The table lists the outward shift of the neighbours and maximum atomic spin moment of 9 point defects in crystals that contain germanium. All values were calculated with PBEsol in the unnamed plane-wave code.

```
crystal,crystal structure,defect,mean outward shift of neighbours (Å),max. spin moment of an atom (μB)
CeMn2Ge2,I4/mmm,"Ce-on-Mn antisite, cell of 25 atoms",0.300,1.98
Zr3GeO8,I-42m,"Zr vacancy (8-fold site), cell of 47 atoms",0.157,0.41
MgCoGeO4,Imma,"Ge vacancy, cell of 27 atoms",0.277,2.60
ZrSi3Ge2N8,Pm,"N vacancy (site 1 of 8), cell of 41 atoms",-0.084,0.10
Mg4SiGeO8,I-4,"Mg vacancy, cell of 27 atoms",0.233,0.28
ZnGeO3,R-3,"Ge vacancy, cell of 39 atoms",0.212,0.40
GaFe3Ge2,P6/mmm,"Fe vacancy, cell of 35 atoms",-0.040,1.62
Si3Ge3N8,Cc,"N-on-Si antisite (site 1 of 3), cell of 28 atoms",-0.131,0.21
MgGa2GeN4,I-4,"Mg vacancy, cell of 39 atoms",0.091,0.28
```

The Ce-on-Mn antisite in CeMn2Ge2 has the largest outward shift of the neighbours here, 0.300 Å. The N-on-Si antisite in Si3Ge3N8 has the smallest, -0.131 Å. A larger maximum atomic spin moment usually means a larger outward shift of the neighbours in this table. The link is a tendency, not an exact one.

Compare the Fe vacancy in GaFe3Ge2 with the Mg vacancy in Mg4SiGeO8. The maximum atomic spin moment of the Fe vacancy in GaFe3Ge2 is larger, 1.62 μB against 0.28 μB. But the outward shift of the neighbours of the Fe vacancy in GaFe3Ge2 is smaller, -0.040 Å against 0.233 Å. Consider the 3 crystals that contain nitrogen. Their outward shift of the neighbours averages -0.041 Å. For all other crystals, the average is 0.190 Å.